Calculated density of states near the Fermi level and Fermi velocity of crystals of space group R3m

For 16 crystals of space group R3m, the density of states near the Fermi level and Fermi velocity given here were calculated with PBEsol, using SIESTA. The structural parameters on which these values rest were obtained in an earlier relaxation with PBE. Unlike the other columns, the mean atomic mass is obtained from the formula alone and not from the calculations. These results do not indicate whether every crystal listed can be prepared. Some of them have not been made and exist only in calculations.

```
crystal  DOS within 0.2 eV of the Fermi level (states/eV per atom)  mean Fermi velocity (×10⁵ m/s)  mean atomic mass (u)
In2Cu                                                         0.40                           10.49                  97.7
In2Ag                                                         0.39                            9.75                 112.5
ZrHfCN                                                        0.24                            8.49                  73.9
Al2CuAg                                                       0.29                            8.14                  56.3
In2Pd                                                         0.42                            7.67                 112.0
TiMoCN                                                        0.40                            5.16                  42.5
AlGaAsN                                                       0.15                            4.81                  46.4
ZnSiSb2                                                       0.22                            4.55                  84.2
AlAuSeS                                                       0.20                            4.38                  83.7
TiNbSiC                                                       0.61                            4.07                  45.2
HfNbSiC                                                       0.70                            3.43                  77.9
ZrNbSiC                                                       0.70                            3.42                  56.1
CoNi2Pt                                                       1.31                            2.88                  92.8
CoNi2Cu                                                       1.09                            2.83                  60.0
La2CoNi                                                       1.26                            2.06                  98.9
Mn2TeS                                                        0.50                            1.71                  67.4
```

Of all entries, the density of states near the Fermi level is highest for CoNi2Pt and lowest for AlGaAsN, the values being 1.31 states/eV per atom and 0.15 states/eV per atom respectively. The Fermi velocity and the density of states near the Fermi level tend to move in opposite directions: where the Fermi velocity is higher, the density of states near the Fermi level is mostly lower.

An exception is In2Cu compared with AlGaAsN: its Fermi velocity is higher, 10.49 ×10⁵ m/s against 4.81 ×10⁵ m/s, yet its density of states near the Fermi level, 0.40 states/eV per atom, is higher than the 0.15 states/eV per atom of AlGaAsN. Averaged over the 3 crystals that contain cobalt, the density of states near the Fermi level is 1.22 states/eV per atom. For the others it is 0.40 states/eV per atom.